Table of density and density of states near the Fermi level for crystals of space group P3m1

VASP was used with r2SCAN to calculate density and density of states near the Fermi level. The calculations cover 14 crystals of space group P3m1. The table below gives the results.

\begin{tabular}{lrr}
\hline
crystal & density (g/cm³) & DOS within 0.2 eV of the Fermi level (states/eV per atom) \\
\hline
B2AsN & 4.7 & 0.02 \\
Ge5C & 5.4 & 0.07 \\
InB2SbP2 & 4.8 & 0.09 \\
In2PN & 5.6 & 0.09 \\
GaBSbN & 5.9 & 0.12 \\
Si2GeSnC2 & 4.8 & 0.12 \\
SiSn2C5 & 5.5 & 0.22 \\
PdPtBiI & 11.2 & 0.31 \\
CoNiRuSi6 & 5.3 & 0.31 \\
ZrCr2MoN4 & 7.1 & 0.36 \\
CuAuSnSb & 9.8 & 0.40 \\
PtSnPb4C4 & 10.1 & 0.46 \\
TaVCN & 10.6 & 0.63 \\
AlMoN2 & 5.6 & 0.73 \\
\hline
\end{tabular}

As a rule, the density is higher in crystals whose density of states near the Fermi level is higher. AlMoN2 and PdPtBiI are an example of an exception. Although the density of states near the Fermi level of AlMoN2 is higher, at 0.73 states/eV per atom against 0.31 states/eV per atom, its density is lower, at 5.6 g/cm³ against 11.2 g/cm³. Another exception is CoNiRuSi6 compared with In2PN. CoNiRuSi6 has the higher density of states near the Fermi level, at 0.31 states/eV per atom against 0.09 states/eV per atom. Its density is nonetheless lower, at 5.3 g/cm³ against 5.6 g/cm³. Of all crystals in the table, PdPtBiI has the highest density, with 11.2 g/cm³. B2AsN has the lowest, with 4.7 g/cm³.